### The substitution energy, distance to the site's neighbours and change in volume per atom of titanium-doped crystals from calculation

Calculations with PBEsol in the unnamed plane-wave code gave the substitution energy, distance to the site's neighbours and change in volume per atom for 10 titanium-doped crystals, which are tabulated below.

```
crystal   crystal structure                                                                defect  substitution energy (eV)  mean distance to neighbours (Å)  change in volume (%)
La2SeO2               P-3m1                                            Ti-doped, cell of 30 atoms                      3.40                           1.9383                -2.235
Sc4C3                 I-43d                                            Ti-doped, cell of 56 atoms                      0.28                           2.0705                -0.695
Nb2Cu3O8                P-1                                            Ti-doped, cell of 26 atoms                      0.13                           1.9984                -1.733
AgMo                 P2_1/m                                            Ti-doped, cell of 32 atoms                     -0.76                           2.8387                -0.082
AlGaO3                   Cm                                            Ti-doped, cell of 30 atoms                     -1.18                           1.8946                 0.625
VMoB4                  Pmmm                                            Ti-doped, cell of 24 atoms                     -1.22                           2.3400                 0.866
MoN                P6_3/mmc  Ti-doped, −0.8% biaxial strain in the (0001) plane, cell of 32 atoms                     -3.11                           2.1102                -0.278
Pd                      fcc                                            Ti-doped, cell of 27 atoms                     -3.46                           2.7073                -0.081
BiFeO3                  R3c                                            Ti-doped, cell of 30 atoms                     -4.73                           1.9822                 0.816
IrO2                 rutile                                            Ti-doped, cell of 24 atoms                     -6.30                           1.9553                 0.056
```

The substitution energy ranged from -6.30 eV for Ti-doped IrO2 to 3.40 eV for Ti-doped La2SeO2. Crystals with a higher substitution energy mostly showed a smaller change in volume per atom. The tendency did not hold for Ti-doped VMoB4 compared with Ti-doped IrO2: with a higher substitution energy (-1.22 eV against -6.30 eV), Ti-doped VMoB4 had a larger change in volume per atom, 0.866 % against 0.056 %. Neutral defects were assumed throughout. Atoms added or removed were exchanged with the pure elements when computing defect energies.